**Computed density of states near the Fermi level and net spin moment per atom of crystals that contain oxygen**

This page collects 11 crystals that contain oxygen together with their density of states near the Fermi level and net spin moment per atom, which we calculated with optB88-vdW using SIESTA.

| crystal | DOS within 0.2 eV of the Fermi level (states/eV per atom) | net moment per atom (μB) |
|---|---|---|
| Ni2SCl2O (Pmm2) | 0.486 | 0.063 |
| Ni2SBr2O (Pmm2) | 0.495 | 0.069 |
| CaIrO3 (Cmcm) | 0.634 | 0.086 |
| TiTaN2O (Fmmm) | 0.453 | 0.199 |
| V2AgSbO6 (R3) | 0.630 | 0.200 |
| CaRu2PbO6 (I-42m) | 0.641 | 0.306 |
| SrCaRu2O6 (I-42m) | 0.538 | 0.359 |
| BaCaRu2O6 (I-42m) | 0.515 | 0.365 |
| FeCoO4 (P2/m) | 0.673 | 0.491 |
| FeO (P4_2/mmc) | 0.994 | 1.064 |
| FeClO (Pmmn) | 0.956 | 1.398 |

The highest density of states near the Fermi level in the table belongs to FeO (0.994 states/eV per atom), and the lowest to TiTaN2O (0.453 states/eV per atom). As a rule of thumb for this table, a larger net spin moment per atom goes along with a higher density of states near the Fermi level, though not in every case. One exception to this is BaCaRu2O6, which has a larger net spin moment per atom than CaIrO3 (0.365 μB against 0.086 μB), yet its density of states near the Fermi level of 0.515 states/eV per atom is lower than the 0.634 states/eV per atom of CaIrO3. Likewise, TiTaN2O has a larger net spin moment per atom than Ni2SBr2O, with 0.199 μB against 0.069 μB, and still its density of states near the Fermi level of 0.453 states/eV per atom is lower than the 0.495 states/eV per atom found for Ni2SBr2O. Splitting the table helps here: the 3 crystals that contain iron reach a mean density of states near the Fermi level of 0.874 states/eV per atom, and the remaining ones 0.549 states/eV per atom.